For 8 crystals of four elements, we calculated the effective electron mass and elastic constant C13 with LDA, using CP2K. The results are collected in the table below.

\begin{tabular}{lrrr}
\hline
crystal & structure & electron mass (mₑ) & C13 (GPa) \\
\hline
Zn3HgSe2S2 & P3m1 & 0.078 & 47.43 \\
Zn5TeSe2S2 & I-4m2 & 0.107 & 59.31 \\
Al3SbAsP & P3m1 & 0.330 & 36.01 \\
Ga2InAs2P & I-4m2 & 0.026 & 53.76 \\
AlGaAg2S4 & I-4 & 0.167 & 68.96 \\
GaInSeS & R3m & 0.103 & 14.52 \\
AlBSbAs & R3m & 0.312 & 36.23 \\
Al2Ga2Sb3As & R3m & 0.093 & 29.72 \\
\hline
\end{tabular}

The elastic constant C13 is highest for AlGaAg2S4 (68.96 GPa) and lowest for GaInSeS (14.52 GPa). Knowing the effective electron mass of a crystal in this set says little about its elastic constant C13. Averaged over the 3 crystals that contain antimony, the elastic constant C13 is 33.99 GPa. For the remaining crystals it is 48.80 GPa.